# Calculated shear modulus, elastic constant C33 and transverse speed of sound of crystals that contain phosphorus

For 9 crystals that contain phosphorus, we calculated the shear modulus, elastic constant C33 and transverse speed of sound with GFN1-xTB as implemented in tblite.

```json
[
  {"crystal": "B2PN (P-4m2)", "shear modulus (GPa)": 190.82, "C33 (GPa)": 456.56, "transverse speed of sound (km/s)": 7.8},
  {"crystal": "B2PN (P3m1)", "shear modulus (GPa)": 174.26, "C33 (GPa)": 621.38, "transverse speed of sound (km/s)": 7.5},
  {"crystal": "AlGa2P3 (P3m1)", "shear modulus (GPa)": 37.64, "C33 (GPa)": 131.88, "transverse speed of sound (km/s)": 3.4},
  {"crystal": "Ga3AsP2 (P3m1)", "shear modulus (GPa)": 35.78, "C33 (GPa)": 125.02, "transverse speed of sound (km/s)": 2.9},
  {"crystal": "Al4GaAs4P (I-4)", "shear modulus (GPa)": 30.81, "C33 (GPa)": 93.27, "transverse speed of sound (km/s)": 2.8},
  {"crystal": "Al6SbP5 (P3m1)", "shear modulus (GPa)": 20.83, "C33 (GPa)": 142.92, "transverse speed of sound (km/s)": 2.7},
  {"crystal": "AlGaIn4P6 (P3m1)", "shear modulus (GPa)": 28.48, "C33 (GPa)": 138.36, "transverse speed of sound (km/s)": 2.6},
  {"crystal": "Ga5As4P (I-4)", "shear modulus (GPa)": 30.31, "C33 (GPa)": 86.76, "transverse speed of sound (km/s)": 2.5},
  {"crystal": "Al2InAsP4 (P3m1)", "shear modulus (GPa)": 18.84, "C33 (GPa)": 114.19, "transverse speed of sound (km/s)": 2.4}
]
```

Crystals with a higher elastic constant C33 tend to have a higher transverse speed of sound as well. A departure from this pattern appears for Al6SbP5 and AlGa2P3. The elastic constant C33 is higher for Al6SbP5 (142.92 GPa) than for AlGa2P3 (131.88 GPa), yet the transverse speed of sound is lower for Al6SbP5 (2.7 km/s) than for AlGa2P3 (3.4 km/s). The same kind of deviation occurs for AlGaIn4P6 and Ga3AsP2. AlGaIn4P6 shows the higher elastic constant C33 of the two, 138.36 GPa compared with 125.02 GPa. Its transverse speed of sound is still lower than that of Ga3AsP2, 2.6 km/s compared with 2.9 km/s. Separating the 5 crystals that contain gallium from the rest gives mean elastic constant C33 values of 115.06 GPa and 333.76 GPa, respectively.